**Calculated density and mean nearest-neighbour distance for crystals of two elements**

For 9 crystals of two elements, density and mean nearest-neighbour distance were calculated with CHGNet 0.3.0 using the chgnet package and are tabulated below. The formula alone gives the mean atomic mass. It is not a calculated result.

| crystal | structure | mean atomic mass (u) | density (g/cm³) | mean nearest-neighbour distance (Å) |
|---|---|---|---|---|
| Si7Sn | I-42m | 39.41 | 2.9 | 2.4080 |
| Al3Cu2 | P-3m1 | 41.61 | 4.6 | 2.5016 |
| Cr2Al | I4/mmm | 43.66 | 5.8 | 2.4704 |
| Si3Sn | P2/m | 50.74 | 3.5 | 2.4341 |
| ScNi5 | P6/mmm | 56.40 | 7.3 | 2.4384 |
| NiCu | R-3m | 61.12 | 9.1 | 2.5077 |
| LaP | rock salt | 84.94 | 5.2 | 3.0054 |
| ZrRu | CsCl type | 96.15 | 9.1 | 2.8398 |
| YHg | CsCl type | 144.75 | 9.3 | 3.2315 |

YHg has the highest density (9.3 g/cm³), Si7Sn the lowest density (2.9 g/cm³). Where the density is higher, the mean atomic mass is mostly higher as well. The trend does not hold for ScNi5 and LaP. ScNi5 has the higher density, 7.3 g/cm³ against 5.2 g/cm³, but its mean atomic mass is lower, 56.40 u against 84.94 u. The volume per atom of LaP is 27.1 Å³, against 12.8 Å³ for ScNi5. This is why LaP is less dense than ScNi5 despite its heavier atoms.